### Lattice parameter a and minimum direct gap across a set of crystals of space group Fm-3m

Using SIESTA at the LDA+U level, we computed the lattice parameter a and minimum direct gap of 6 crystals of space group Fm-3m. The table collects these results.

```
crystal    a (Å)  minimum direct gap (eV)
TiSnPb2O6   7.97                    2.556
Ba2TiSnO6   8.07                    2.894
Ba2HfTiO6   8.08                    2.641
Ba2ZrTiO6   8.11                    2.545
Ba2TiPbO6   8.22                    1.468
Ba2CdWO6    8.26                    3.265
```

We looked for a link between the minimum direct gap and the lattice parameter a in this table and found none that is clear. The lattice parameter a is largest for Ba2CdWO6, at 8.26 Å, and smallest for TiSnPb2O6, at 7.97 Å.